# Density of states near the Fermi level and Debye temperature for crystals with the half-Heusler structure

We calculated the density of states near the Fermi level and Debye temperature of 8 crystals with the half-Heusler structure at the PBEsol level with GPAW 26.7.0. The values are listed in the table below. We note that the mean atomic mass follows from the composition and was not computed.

```
crystal  DOS within 0.2 eV of the Fermi level (states/eV per atom)  elastic Debye temperature (K)  mean atomic mass (u)
LuHgSn                                                        0.61                          48.69                164.76
LuCdSn                                                        0.61                         119.34                135.36
LuZnSn                                                        0.51                         207.38                119.69
MgZnSn                                                        0.23                         260.79                 69.46
ZnCuAs                                                        0.12                         195.39                 67.95
LiInGe                                                        0.04                         318.88                 64.80
NiCuSi                                                        0.48                         253.97                 50.11
VNiSi                                                         1.33                         525.32                 45.91
```

The mean atomic mass and the Debye temperature are inversely correlated in this set: a higher mean atomic mass is mostly accompanied by a lower Debye temperature. A comparison of LuZnSn and ZnCuAs runs against this tendency. LuZnSn has the higher mean atomic mass of the two (119.69 u against 67.95 u), while its Debye temperature (207.38 K) is higher than that of ZnCuAs (195.39 K). In the series LuZnSn 207.38 K, LuCdSn 119.34 K, LuHgSn 48.69 K, only one element is replaced by the next heavier member of its group, and the Debye temperature diminishes with every substitution.